Density, maximum atomic spin moment, formation energy and volume per atom for a set of crystals of four elements

In this exercise we work with 7 crystals of four elements, whose density, maximum atomic spin moment, formation energy and volume per atom were computed at the PBE+D3(BJ) level in the unnamed plane-wave code. Keep in mind that some of these crystals exist only on paper, and calculations like these do not tell us whether all of them can be made.

| crystal | density (g/cm³) | max. spin moment of an atom (μB) | formation energy (eV/atom) | volume per atom (Å³) |
|---|---|---|---|---|
| V2W2Se7S (P3m1) | 7.6 | 0.76 | -0.674 | 19.198 |
| VPtSe3S (P3m1) | 7.3 | 1.26 | -0.530 | 19.398 |
| VReSeS3 (P3m1) | 6.8 | 0.42 | -0.656 | 16.902 |
| VCoSe2S2 (P-6m2) | 5.3 | 0.72 | -0.489 | 17.340 |
| V2WMoS8 (P-6m2) | 5.2 | 0.61 | -0.996 | 16.906 |
| VGaSe2S2 (P-6m2) | 5.1 | 0.87 | -0.428 | 18.507 |
| VSn2Se2S4 (P3m1) | 4.9 | 1.11 | -0.541 | 21.635 |

Of all entries, VSn2Se2S4 shows the largest volume per atom (21.635 Å³), while VReSeS3 shows the smallest (16.902 Å³). If the rows are compared pairwise, the one with the larger maximum atomic spin moment usually also has the larger volume per atom. Against the tendency, VPtSe3S combines a larger maximum atomic spin moment than VSn2Se2S4 (1.26 μB against 1.11 μB) with a volume per atom that is smaller (19.398 Å³ against 21.635 Å³).